The table below lists the change in volume per atom, density of states near the Fermi level and substitution energy of 9 antimony-doped crystals that contain tin. I calculated all values with PBE in the unnamed plane-wave code.

```
crystal     crystal structure                      defect  change in volume (%)  DOS within 0.4 eV of the Fermi level (states/eV per atom)  substitution energy (eV)
CdSnTe3                   R3m  Sb-doped, cell of 35 atoms                  0.10                                                      0.593                     0.208
Sn4As3P                 Pm-3m  Sb-doped, cell of 32 atoms                  0.14                                                      0.370                     0.181
Li3Ag3Sn2                Pmm2  Sb-doped, cell of 32 atoms                  0.30                                                      0.266                    -0.177
NaLiSn4As4               P2/m  Sb-doped, cell of 30 atoms                  0.35                                                      0.253                    -0.061
Si3Ge5Sn2                 R3m  Sb-doped, cell of 30 atoms                  0.50                                                      0.160                     0.474
GeSn                     R-3m  Sb-doped, cell of 28 atoms                  0.52                                                      0.207                     0.029
Ge2Sn3C                  P3m1  Sb-doped, cell of 24 atoms                  0.78                                                      0.198                     0.232
SiGe4Sn3                P-43m  Sb-doped, cell of 32 atoms                  0.97                                                      0.139                     0.517
Si4GeSn3                   Cm  Sb-doped, cell of 32 atoms                  1.72                                                      0.139                     0.567
```

The change in volume per atom ranges from 0.10 % for Sb-doped CdSnTe3 up to 1.72 % for Sb-doped Si4GeSn3. Crystals with a higher density of states near the Fermi level mostly have a smaller change in volume per atom. Not every pair follows this. For Sb-doped GeSn the density of states near the Fermi level is 0.207 states/eV per atom and for Sb-doped Si3Ge5Sn2 it is 0.160 states/eV per atom, so Sb-doped GeSn has the higher density of states near the Fermi level, yet the change in volume per atom of Sb-doped GeSn, 0.52 %, is larger than that of Sb-doped Si3Ge5Sn2, 0.50 %. Averaged over the 3 crystals that contain silicon, the change in volume per atom is 1.06 %. The remaining crystals average 0.36 %.